## Crystals of two elements: degree of spin polarisation near the Fermi level and net spin moment per atom

We have now calculated the degree of spin polarisation near the Fermi level and net spin moment per atom for 7 crystals of two elements, using RPBE in Quantum ESPRESSO, and the results are collected in the table. Before these calculations, we relaxed all structures with PBE.

\begin{tabular}{lrrr}
\hline
crystal & structure & degree of spin polarisation (\%) & net moment per atom (μB) \\
\hline
Co2Cu & CdI2 type & 52 & 1.11 \\
MnNi3 & Cu3Au type & 4 & 1.23 \\
FeSe & NiAs type & 45 & 1.23 \\
CrAs & Pnma & 11 & 1.24 \\
FeNi2 & Cmmm & 62 & 1.37 \\
FeSe & rock salt & 75 & 1.65 \\
FeSe & wurtzite & 76 & 1.82 \\
\hline
\end{tabular}

As a rough rule here, the larger the net spin moment per atom, the higher the degree of spin polarisation near the Fermi level. CrAs and Co2Cu go against this. The net spin moment per atom of CrAs is larger (1.24 μB versus 1.11 μB), but its degree of spin polarisation near the Fermi level, 11 %, is lower than the 52 % of Co2Cu.